# Computed substitution energy, gap between filled and empty levels and change in volume per atom for point defects in crystals that contain titanium

Using the unnamed code at the r2SCAN level, I obtained the substitution energy, gap between filled and empty levels and change in volume per atom of 11 point defects in crystals that contain titanium, as listed below.

| crystal | crystal structure | defect | substitution energy (eV) | gap between filled and empty levels (eV) | change in volume (%) |
|---|---|---|---|---|---|
| Ti3PbO7 | P2_1/m | Ge-doped, cell of 44 atoms | 0.8 | 1.810 | -0.997 |
| PbTiO3 | P4mm | Hf-doped, cell of 40 atoms | -2.6 | 0.000 | -0.693 |
| BaSr2Ti3O9 | P-3m1 | V-doped, cell of 45 atoms | 2.4 | 0.000 | -0.550 |
| La2Ti2O7 | Cmc2_1 | V-doped, cell of 44 atoms | 2.1 | 1.149 | -0.240 |
| HfTiSe4 | Pc | N-doped, cell of 24 atoms | 1.1 | 0.000 | -0.085 |
| BaTiO3 | R3m | Rb-doped, cell of 45 atoms | 5.2 | 0.000 | 0.005 |
| Ti2AlPt2P | R3m | Au-doped, cell of 24 atoms | 2.5 | 0.000 | 1.159 |
| Ti2MnNiO6 | R3 | Au-doped, cell of 40 atoms | 3.8 | 0.000 | 1.611 |
| Sr3Ti2O7 | I4/mmm | Zr-doped, cell of 48 atoms | -0.1 | 2.356 | 2.010 |
| TiAl2O5 | Cmcm | Cd-doped, cell of 48 atoms | 7.9 | 0.411 | 3.468 |
| Li2TiF6 | P4_2/mnm | Bi-doped, cell of 36 atoms | 8.2 | 0.345 | 4.436 |

Crystals with a larger change in volume per atom mostly have a higher substitution energy as well. I note an exception in Zr-doped Sr3Ti2O7 and V-doped BaSr2Ti3O9: Zr-doped Sr3Ti2O7 has the larger change in volume per atom (2.010 %, against -0.550 % for V-doped BaSr2Ti3O9), while its substitution energy of -0.1 eV is lower than the 2.4 eV of V-doped BaSr2Ti3O9. In this table Bi-doped Li2TiF6 has the largest change in volume per atom, 4.436 %, and Ge-doped Ti3PbO7 the smallest, -0.997 %.

The defects are neutral, and their energies are for atoms exchanged with the pure elements.